For 6 crystals of space group Immm I calculated the electronic permittivity, minimum optical phonon frequency and minimum direct gap with PBEsol, running the calculations in VASP 6.6.1. The results are in the table that follows.

```
crystal  electronic relative permittivity  min. optical phonon at Γ (cm⁻¹)  minimum direct gap (eV)
Si3GeO8                              3.66                           201.19                     3.80
Hf3SiO8                              4.62                            48.94                     2.68
Hf3SnO8                              4.63                            57.60                     2.66
SiGe3O8                              4.12                           167.35                     2.26
Hf3GeO8                              4.75                            47.61                     2.24
Hf2SN2                               8.03                            93.79                     2.00
```

The highest electronic permittivity in the table belongs to Hf2SN2, at 8.03, and the lowest to Si3GeO8, at 3.66. A larger minimum direct gap usually goes with a lower electronic permittivity here. The tendency does not hold for Hf3SiO8 and SiGe3O8. The minimum direct gap of Hf3SiO8 is 2.68 eV and that of SiGe3O8 is 2.26 eV, but the electronic permittivity of Hf3SiO8, 4.62, is higher than the 4.12 of SiGe3O8.